Here are 11 point defects in crystals that contain copper with their maximum shift of a host atom, outward shift of the neighbours and defect formation energy. The values were calculated with PET-OMAD-S, using UPET.

| crystal | crystal structure | defect | max. shift of a host atom (Å) | mean outward shift of neighbours (Å) | defect formation energy (eV) |
|---|---|---|---|---|---|
| Cu4IBr3 | P-43m | Br vacancy, cell of 31 atoms | 0.9 | -0.93 | 1.86 |
| Al4Cu | Immm | Al vacancy (next to 8 Al and 4 Cu), cell of 34 atoms | 0.6 | -0.06 | 0.49 |
| Al9CuAg2 | P4/mmm | Al vacancy (site 3 of 4), cell of 23 atoms | 0.3 | -0.08 | 0.34 |
| Ga2Cu2Se3S | C2 | Ga vacancy, cell of 31 atoms | 0.2 | -0.16 | 2.45 |
| Al4CuRu | P4/mmm | Ru-on-Cu antisite, cell of 24 atoms | 0.1 | 0.01 | -1.62 |
| GaCuS2 | Pmn2_1 | Cu vacancy, cell of 31 atoms | 0.1 | -0.08 | 0.56 |
| Al4CuPt3 | R3 | Cu vacancy, cell of 31 atoms | 0.1 | -0.05 | 0.45 |
| Cu3Ag | Cu3Au type | Ag vacancy, cell of 31 atoms | 0.1 | -0.07 | 1.22 |
| Cu3AgPt | R3m | Pt vacancy, cell of 34 atoms | 0.1 | -0.04 | 1.65 |
| Al6Cu2Ru | P-3m1 | Ru vacancy, cell of 35 atoms | 0.0 | 0.00 | 1.24 |
| ZnCu3 | P-6m2 | Cu vacancy (next to 9 Cu and 3 Zn), cell of 35 atoms | 0.0 | -0.02 | 1.09 |

On the whole, the maximum shift of a host atom goes down as the outward shift of the neighbours goes up: where the outward shift of the neighbours is larger, the maximum shift of a host atom is mostly smaller. The tendency does not hold for the Al vacancy in Al4Cu and the Cu vacancy in GaCuS2. Although the Al vacancy in Al4Cu has a larger outward shift of the neighbours (-0.06 Å against -0.08 Å), its maximum shift of a host atom (0.6 Å) is larger than that of the Cu vacancy in GaCuS2 (0.1 Å).